Calculated band gap, electron affinity and ionisation energy of films with (10-10) faces

The table below covers 7 films with (10-10) faces. For each one it gives the band gap, electron affinity and ionisation energy as I computed them with HSE06@PBE in GPAW. I took the crystal structures from an earlier relaxation with PBE and did not relax them again.

| crystal | crystal structure | film | band gap (eV) | electron affinity (eV) | ionisation energy (eV) |
|---|---|---|---|---|---|
| GaInS3(10-10) | R32 | 7.4 Å | 2.2 | 4.78 | 7.0 |
| SiGe(10-10) | R-3m | 5.7 Å, H-capped | 2.3 | 3.02 | 5.4 |
| ZnSe(10-10) | wurtzite | 10.5 Å | 2.6 | 3.80 | 6.4 |
| Zn3S2O(10-10) | – | 10 Å, O at the surface | 2.7 | 3.80 | 6.5 |
| MgZnSe2(10-10) | P6_3mc | 7.2 Å | 2.7 | 3.81 | 6.6 |
| ZnS(10-10) | P6_3mc | 16.7 Å | 3.0 | 3.69 | 6.7 |
| SiC(10-10) | P6_3mc | 8.1 Å, H-capped | 3.8 | 1.86 | 5.6 |

- Of all the entries, GaInS3(10-10) comes out with the largest electron affinity (4.78 eV), while the smallest electron affinity belongs to SiC(10-10) (1.86 eV).
- In general, the ionisation energy and the electron affinity go up together here. Where the ionisation energy is higher, the electron affinity tends to be larger too.
- I'd point to ZnS(10-10) and ZnSe(10-10) as one exception. The ionisation energy is 6.7 eV for ZnS(10-10) and 6.4 eV for ZnSe(10-10), while the electron affinity is 3.69 eV for ZnS(10-10) and 3.80 eV for ZnSe(10-10), so the electron affinity of ZnS(10-10) is smaller despite its higher ionisation energy.
- Taking only the 3 crystals that contain sulfur, the average electron affinity is 4.09 eV. The remaining crystals average 3.12 eV.